**The volume per atom and density of crystals of three elements**

This table collects calculated values of volume per atom and density for 8 crystals of three elements. The calculations used PBE as implemented in the unnamed code. No calculation enters the mean atomic mass. It is derived from the formula of each crystal.

| crystal | structure | volume per atom (Å³) | mean atomic mass (u) | density (g/cm³) |
|---|---|---|---|---|
| Ta2AlN2 | Cmmm | 15.6 | 83.4 | 8.9 |
| CdTeSe4 | P6/mmm | 23.8 | 92.6 | 6.5 |
| Y2Mo2C | I4/mmm | 24.3 | 76.3 | 5.2 |
| WSi2C3 | R-3m | 14.8 | 46.0 | 5.2 |
| Al3InSb4 | P-4m2 | 31.6 | 85.4 | 4.5 |
| GaBTe3 | P4mm | 35.8 | 92.7 | 4.3 |
| CaGe4N | P-43m | 25.1 | 57.4 | 3.8 |
| Rb5Na2S | P6/mmm | 52.3 | 63.2 | 2.0 |

- The volume per atom ranges from 14.8 Å³ for WSi2C3 to 52.3 Å³ for Rb5Na2S.
- As a rule, a larger volume per atom goes with a lower density, though the rule need not hold for every pair.
- One exception is CdTeSe4. Its volume per atom of 23.8 Å³ exceeds the 14.8 Å³ of WSi2C3, but its density (6.5 g/cm³) is higher than that of WSi2C3 (5.2 g/cm³).
- A larger volume per atom would by itself make CdTeSe4 less dense than WSi2C3. The atoms of CdTeSe4 are, however, heavier on average. The mean atomic mass is 92.6 u for CdTeSe4 and 46.0 u for WSi2C3. This is why CdTeSe4 is the denser crystal.

With PBE, volumes tend to come out slightly too large. Densities accordingly come out slightly too low.